A table of minimum direct gap and density for crystals of space group I-4 that contain oxygen

Using PBEsol in the unnamed code, we obtained the minimum direct gap and density of 11 crystals of space group I-4 that contain oxygen. The table shows them.

| crystal | minimum direct gap (eV) | density (g/cm³) |
|---|---|---|
| ZrHf2TiO8 | 3.6 | 7.98 |
| ScSbO4 | 3.7 | 2.41 |
| Lu2NbVO8 | 2.7 | 7.48 |
| ScBiO4 | 2.2 | 3.30 |
| SiGeO4 | 4.8 | 2.96 |
| ScPO4 | 5.3 | 1.79 |
| ScAsO4 | 4.8 | 2.25 |
| Zr2GeSnO8 | 3.6 | 6.36 |
| YV2GaO8 | 1.9 | 5.04 |
| Sc2TaBiO8 | 1.6 | 7.51 |
| SiPbO4 | 2.3 | 4.57 |

Minimum direct gap and density mostly run in opposite directions. A larger minimum direct gap usually comes with a lower density. Compare ZrHf2TiO8 with YV2GaO8. The minimum direct gap of ZrHf2TiO8 is larger, at 3.6 eV against 1.9 eV. But its density is higher, at 7.98 g/cm³ against 5.04 g/cm³.